Calculated band gaps for crystals of space group R-3 that contain oxygen

Values of band gaps for 8 crystals of space group R-3 that contain oxygen. They were calculated in VASP with B3LYP. Structures were relaxed with r2SCAN before these calculations. Mean atomic mass does not depend on the calculations. The formula fixes it.

```
crystal   band gap (eV)  mean atomic mass (u)
CaHgC2O6            4.1                 36.07
CaMgC2O6            7.4                 18.44
TlSbO3              3.8                 74.83
CaMnC2O6            5.3                 21.50
NaSbO3              4.9                 38.55
CaZnC2O6            6.4                 22.55
KSbO3               4.9                 41.77
AgSbO3              2.1                 55.53
```

The band gap mostly runs against the mean atomic mass. A higher mean atomic mass tends to mean a smaller band gap. Compare KSbO3 with CaHgC2O6. KSbO3 has the higher mean atomic mass (41.77 u against 36.07 u), but its band gap is larger (4.9 eV against 4.1 eV).